Here we list Fermi velocity and density of states near the Fermi level for 16 crystals that contain niobium. The calculations used rSCAN and were run in VASP 6.6.1. The crystal structures were relaxed with PBE before these calculations. Unlike the other values, the mean atomic mass does not come from the calculations. It is fixed by the formula.

| crystal | structure | mean atomic mass (u) | mean Fermi velocity (×10⁵ m/s) | DOS within 0.2 eV of the Fermi level (states/eV per atom) |
|---|---|---|---|---|
| NbN | wurtzite | 53 | 3.3 | 0.27 |
| TaNbCN | R3m | 75 | 8.1 | 0.27 |
| ZrNbCN | R3m | 53 | 6.7 | 0.33 |
| TiNbCN | R3m | 42 | 6.3 | 0.34 |
| TiNbCN | P4/mmm | 42 | 7.3 | 0.38 |
| NbMoN2 | P-6m2 | 54 | 3.8 | 0.48 |
| NbMo | CsCl type | 94 | 8.6 | 0.57 |
| NbMnP2 | P-3m1 | 52 | 3.7 | 0.57 |
| TiNbSiC | R3m | 45 | 4.3 | 0.58 |
| NbW | CsCl type | 138 | 8.0 | 0.60 |
| TaNbSiC | R3m | 78 | 5.2 | 0.65 |
| ZrNbSiC | R3m | 56 | 3.5 | 0.69 |
| NbIr | P4/mmm | 143 | 6.4 | 0.78 |
| NbRh | P4/mmm | 98 | 6.2 | 0.80 |
| NbAu | P4/mmm | 145 | 5.4 | 0.94 |
| NbRu | P4/mmm | 97 | 4.7 | 1.14 |

The table shows a trend. Where the mean atomic mass is higher, the density of states near the Fermi level is mostly higher. The trend does not hold for TaNbCN and TiNbSiC. Mean atomic mass: 75 u for TaNbCN, 45 u for TiNbSiC. Density of states near the Fermi level: 0.27 states/eV per atom for TaNbCN, 0.58 states/eV per atom for TiNbSiC. So TaNbCN has the higher mean atomic mass, but its density of states near the Fermi level is lower.